Crystals that contain aluminium: volume per atom, elastic constant C12 and maximum zone-centre phonon frequency without LO shift

We calculated the volume per atom, elastic constant C12 and maximum zone-centre phonon frequency without LO shift for 14 crystals that contain aluminium using PBEsol in VASP, and the results are gathered in the table. Unlike the other columns, the mean atomic mass comes from the formula alone and needs no calculation.

| crystal | structure | volume per atom (Å³) | mean atomic mass (u) | C12 (GPa) | max. phonon at Γ, no LO shift (cm⁻¹) |
|---|---|---|---|---|---|
| AlPd | CsCl type | 14.1 | 66.7 | 153.73 | 238.8 |
| Al3Cu | P4/mmm | 14.7 | 36.1 | 63.12 | 289.0 |
| AlIn2Sb3 | P3m1 | 32.8 | 103.7 | 31.40 | 306.6 |
| AlCo2Ir | P4/mmm | 11.8 | 84.3 | 85.73 | 313.4 |
| AlRu2Mo | P4/mmm | 13.9 | 81.3 | 203.70 | 331.3 |
| AlPd | P2_13 | 14.3 | 66.7 | 115.34 | 344.6 |
| Al2Ga3SbAs4 | R3m | 23.9 | 68.5 | 51.68 | 370.9 |
| Al3Rh2Ru | P4/mmm | 13.1 | 64.6 | 131.71 | 397.3 |
| AlIn3P4 | I-42m | 24.0 | 61.9 | 56.08 | 413.7 |
| Al3CuRu | I4mm | 13.5 | 49.1 | 125.09 | 430.6 |
| Al3InP4 | I-42m | 21.5 | 40.0 | 62.98 | 442.9 |
| TiAlC2 | P4/mmm | 9.8 | 24.7 | 167.84 | 599.2 |
| ZnAl2O4 | spinel | 9.5 | 26.2 | 158.19 | 754.5 |
| AlB2N3 | P3m1 | 7.4 | 15.1 | 153.54 | 1158.4 |

The elastic constant C12 mostly runs against the volume per atom. Crystals whose volume per atom is larger generally show a lower elastic constant C12. A case that breaks the pattern is AlPd (CsCl type). Its volume per atom of 14.1 Å³ is larger than the 11.8 Å³ of AlCo2Ir, and yet its elastic constant C12, at 153.73 GPa, is higher than the 85.73 GPa of AlCo2Ir. If you separate out the 3 crystals that contain indium, their mean elastic constant C12 comes to 50.15 GPa. The remaining crystals have a mean of 128.15 GPa. The elastic constant C12 spans a range from 31.40 GPa for AlIn2Sb3 up to 203.70 GPa for AlRu2Mo, which mark the lowest and highest values in the set.